Crystals of three elements: computed formation energy and volume per atom

We calculate the formation energy and volume per atom of 15 crystals of three elements with SevenNet-l3i5, using SevenNet 0.13.0, and collect the results in the table below.

```
crystal    structure  formation energy (eV/atom)  volume per atom (Å³)
Cu2SiO4     I4_1/amd                     -1.3989                  11.1
CaZn2Ga2      P4/nmm                     -0.3504                  19.5
ZrTi3O8         Cmmm                     -2.8699                   9.9
MgZnSe2       P6_3mc                     -0.9669                  25.4
AuPtSi2       P2_1/m                     -0.3075                  17.1
Si3GeO8         P321                     -2.4876                  16.7
MgNb2O5         Cmcm                     -2.4378                  12.7
Na2BeO2       I4/mmm                     -1.7985                  13.1
CdAl2O4         Imma                     -2.2535                  11.0
Zr3Cu4Pb2      P-62m                     -0.0635                  18.7
Ga4Bi3As        Amm2                     -0.0238                  31.0
GaIn2Sb3        P3m1                     -0.1114                  34.5
LaTiO3          Pnma                     -3.2348                  12.5
ZnPb3S4        Pm-3m                     -0.4243                  24.9
Lu2HgS4       spinel                     -1.5267                  24.8
```

The table shows a tendency for the volume per atom to increase with the formation energy. A case that does not fit is the comparison of Cu2SiO4 (formation energy -1.3989 eV/atom, volume per atom 11.1 Å³) with Si3GeO8 (formation energy -2.4876 eV/atom, volume per atom 16.7 Å³), where the higher formation energy is accompanied by a smaller volume per atom. The volume per atom spans from 9.9 Å³ for ZrTi3O8 to 34.5 Å³ for GaIn2Sb3. The 7 crystals that contain oxygen have a mean volume per atom of 12.4 Å³, and the others have one of 24.5 Å³.